**Computed maximum atomic spin moments for crystals that contain molybdenum**

The table below lists the maximum atomic spin moments of 6 crystals that contain molybdenum, calculated with r2SCAN in VASP. The structures themselves were relaxed with PBE+U, not with the method used for the values. The mean atomic mass is not a calculated result. It follows directly from the formula.

```
crystal      structure  mean atomic mass (u)  max. spin moment of an atom (μB)
Ba2CrMoO6       I4/mmm                 51.86                               2.7
Sr3Ni2MoO9    P6_3/mmc                 41.35                               1.1
Mn2MoO6       P4_2/mnm                 33.54                               3.7
NaCoMo2O8          P-1                 33.48                               3.1
VMoO5             P4/n                 32.41                               1.0
Ca4Mn6MoO16       Fmm2                 31.18                               3.5
```

Among these crystals, VMoO5 has the smallest maximum atomic spin moment (1.0 μB) and Mn2MoO6 the largest (3.7 μB). There is no clear tendency between maximum atomic spin moment and mean atomic mass among these crystals.

These calculations say nothing about whether each crystal can actually be made. Some exist only on paper.